Calculated shear modulus and elastic constant C12 for crystals of three elements

We calculated shear modulus and elastic constant C12 for 11 crystals of three elements. The runs used PBEsol in VASP. Results are in the table.

\begin{tabular}{lrrr}
\hline
crystal & structure & shear modulus (GPa) & C12 (GPa) \\
\hline
LaAl3Ag2 & P6/mmm & 55 & 55.1 \\
Nb6CoRh & Pm-3 & 90 & 120.3 \\
NiPtRu2 & P4/mmm & 140 & 203.1 \\
Ti2CN & P4/mmm & 210 & 168.4 \\
Cr3InN & Pm-3m & 125 & 137.8 \\
MnCoS & half-Heusler & 19 & 146.5 \\
YCu2Sn & Heusler & 39 & 78.9 \\
Lu2SeO2 & P-3m1 & 76 & 95.2 \\
Rb2GeF6 & P-3m1 & 13 & 20.6 \\
LiNbCl6 & R-3 & 11 & 4.9 \\
AlFe3Co2 & P4/mmm & 75 & 156.1 \\
\hline
\end{tabular}

In most cases, a higher shear modulus goes with a higher elastic constant C12. An exception: Lu2SeO2 has a higher shear modulus than MnCoS (76 GPa, 19 GPa), but a lower elastic constant C12 (95.2 GPa, 146.5 GPa). The shear modulus of Ti2CN is the highest in the set (210 GPa). The shear modulus of LiNbCl6 is the lowest (11 GPa).